### Volume per atom and density of crystals of space group P-4m2

Here are 17 crystals of space group P-4m2 with their volume per atom and density. Every value comes from a PBEsol calculation in Quantum ESPRESSO 7.5.

| crystal | volume per atom (Å³) | density (g/cm³) |
|---|---|---|
| ZrTiO4 | 10.4 | 5.4 |
| BaLiCuO2 | 15.9 | 5.0 |
| TiTlCuN2 | 16.0 | 7.1 |
| GeSn2Pb4C | 30.9 | 7.7 |
| Na2MgZnAs2 | 21.1 | 3.7 |
| ScGaN2 | 12.8 | 4.6 |
| MnCoNi3Pt3 | 12.6 | 14.4 |
| RbCaInP2 | 33.2 | 3.0 |
| La2FeCoSi2 | 19.1 | 6.5 |
| Zn2SeO | 16.3 | 5.7 |
| MgScInC2 | 15.8 | 4.4 |
| AlPN2 | 10.7 | 3.3 |
| GaInP2 | 22.6 | 4.5 |
| Pt2NCl | 15.0 | 12.2 |
| Hf2ZnCuSi4 | 15.0 | 8.3 |
| ScAl2Ga3N6 | 11.5 | 4.7 |
| LaTaO4 | 12.2 | 8.7 |

There is no clear pattern between density and volume per atom across these crystals. To get the density, divide the mean atomic mass in u by the volume per atom in Å³, then multiply by 1.6605 to convert to g/cm³. The density spans from RbCaInP2, at 3.0 g/cm³, to MnCoNi3Pt3, at 14.4 g/cm³.